## Results for crystals of space group Pmm2: formation energy, volume per atom and density of states near the Fermi level

We calculate the formation energy, volume per atom and density of states near the Fermi level of 10 crystals of space group Pmm2 with revPBE, using SIESTA 5.4.2, and collect the values in the table below. The mean atomic mass in the table is not a result of the calculations but follows from the formula.

| crystal | formation energy (eV/atom) | volume per atom (Å³) | mean atomic mass (u) | DOS within 0.2 eV of the Fermi level (states/eV per atom) |
|---|---|---|---|---|
| TaNbN2 | -1.21 | 11.1 | 75.5 | 0.05 |
| KInTeS | -0.78 | 39.2 | 78.4 | 0.07 |
| GaCuAg5Sn | 0.02 | 18.4 | 98.9 | 0.28 |
| TaWSiN | -0.19 | 13.5 | 101.7 | 0.39 |
| Ti2W2Si3Ge | -0.22 | 15.3 | 77.5 | 0.42 |
| WMoSiN | -0.10 | 13.1 | 80.5 | 0.44 |
| Ni3Cu2AgSn2 | 0.04 | 14.8 | 81.1 | 0.63 |
| In2Ni3Cu2Ag | 0.05 | 14.7 | 80.1 | 0.63 |
| Ni3Cu2AgBi2 | 0.27 | 16.5 | 103.6 | 0.67 |
| Ni3Cu2AgGe2 | 0.01 | 13.3 | 69.5 | 0.71 |

In most cases, a crystal with a higher density of states near the Fermi level also has a higher formation energy. An exception is Ni3Cu2AgGe2: its density of states near the Fermi level of 0.71 states/eV per atom is higher than that of In2Ni3Cu2Ag (0.63 states/eV per atom), while its formation energy of 0.01 eV/atom is lower than that of In2Ni3Cu2Ag (0.05 eV/atom). Likewise, Ti2W2Si3Ge has a higher density of states near the Fermi level than GaCuAg5Sn (0.42 states/eV per atom versus 0.28 states/eV per atom) and still has a formation energy that is lower, with -0.22 eV/atom against 0.02 eV/atom. The density of states near the Fermi level ranges from 0.05 states/eV per atom for TaNbN2 to 0.71 states/eV per atom for Ni3Cu2AgGe2.